# Crystals that contain zirconium: basal-plane phonon-limited resistivity at 300 K, elastic constant C11, elastic constant C13 and Young's modulus

The following table contains calculated basal-plane phonon-limited resistivity at 300 K, elastic constant C11, elastic constant C13 and Young's modulus for 11 crystals that contain zirconium. The calculations used PBEsol as implemented in the unnamed plane-wave code. It cannot be inferred from these calculations that all of the crystals are obtainable in practice, and some have so far been proposed only theoretically.

| crystal | basal-plane phonon-limited resistivity at 300 K (μΩ cm) | C11 (GPa) | C13 (GPa) | Young's modulus (GPa) |
|---|---|---|---|---|
| Zr2HfNbN4 (I-4m2) | 25.05 | 636 | 113.06 | 409.71 |
| ZrHf3N4 (I4/mmm) | 11.14 | 611 | 115.07 | 410.92 |
| ZrTaNb2N4 (P3m1) | 17.64 | 604 | 166.31 | 499.28 |
| Zr2TaC2N (P3m1) | 29.75 | 507 | 170.67 | 447.64 |
| ZrHf2CN2 (P-3m1) | 13.21 | 502 | 165.93 | 442.22 |
| ZrHfCN (P3m1) | 34.89 | 478 | 108.38 | 384.54 |
| Zr2Ta2CN (P3m1) | 61.06 | 378 | 110.83 | 176.66 |
| Zr2WSi2 (P4/mbm) | 34.97 | 350 | 117.20 | 298.25 |
| ZrVC2 (P-6m2) | 46.58 | 265 | 84.69 | 197.12 |
| ZrCu2Si2 (I4/mmm) | 21.62 | 242 | 117.49 | 195.75 |
| ZrAl6W (P4/mmm) | 44.07 | 212 | 55.30 | 223.60 |

The basal-plane phonon-limited resistivity at 300 K is highest for Zr2Ta2CN, at 61.06 μΩ cm, and lowest for ZrHf3N4, at 11.14 μΩ cm. The table shows a tendency for the basal-plane phonon-limited resistivity at 300 K and the Young's modulus to vary in opposite directions.

ZrHfCN departs from this tendency: its basal-plane phonon-limited resistivity at 300 K is higher than that of ZrCu2Si2 (34.89 μΩ cm against 21.62 μΩ cm), yet its Young's modulus is higher (384.54 GPa against 195.75 GPa). The mean basal-plane phonon-limited resistivity at 300 K is 21.07 μΩ cm for the 4 crystals that contain hafnium and 36.53 μΩ cm for the rest.